**Crystals that contain zinc: elastic constant C13 and elastic constant C33**

The 12 crystals that contain zinc in the table are listed with their elastic constant C13 and elastic constant C33. These were obtained from calculations with PBEsol in SIESTA 5.4.2. The column of mean atomic mass is derived from the formula and is not a result of the calculations.

| crystal | structure | C13 (GPa) | C33 (GPa) | mean atomic mass (u) |
|---|---|---|---|---|
| Mg2ZnCdO4 | P4/mmm | 99.4 | 258.89 | 36.3 |
| ZnO | P4_2/mnm | 123.1 | 237.83 | 40.7 |
| ZnS | P6_3mc | 67.7 | 170.42 | 48.7 |
| ZnAlAsS | R3m | 39.0 | 133.52 | 49.8 |
| ZnCdCl4 | I-4 | 9.5 | 17.50 | 53.3 |
| Zn4CdS5 | R3m | 62.5 | 154.65 | 53.4 |
| ZnCoSeO | P3m1 | 67.3 | 170.88 | 54.8 |
| Zn2SeS | P-4m2 | 69.6 | 103.43 | 60.4 |
| ZnPdPb2O6 | R3 | 74.5 | 109.51 | 68.2 |
| ZnTe | P6_422 | 43.8 | 97.23 | 96.5 |
| ZnAlPb | P4mm | 44.4 | 87.70 | 99.9 |
| ZnHgSe2 | P3m1 | 43.0 | 93.14 | 106.0 |

The mean atomic mass tends to fall as the elastic constant C33 rises. ZnPdPb2O6 and ZnCdCl4 run against this tendency. ZnPdPb2O6 has the higher elastic constant C33, 109.51 GPa against 17.50 GPa, but its mean atomic mass, 68.2 u, is higher than the 53.3 u of ZnCdCl4. ZnCoSeO and ZnAlAsS deviate too: the higher elastic constant C33 belongs to ZnCoSeO (170.88 GPa, against 133.52 GPa for ZnAlAsS), but so does the higher mean atomic mass (54.8 u, against 49.8 u).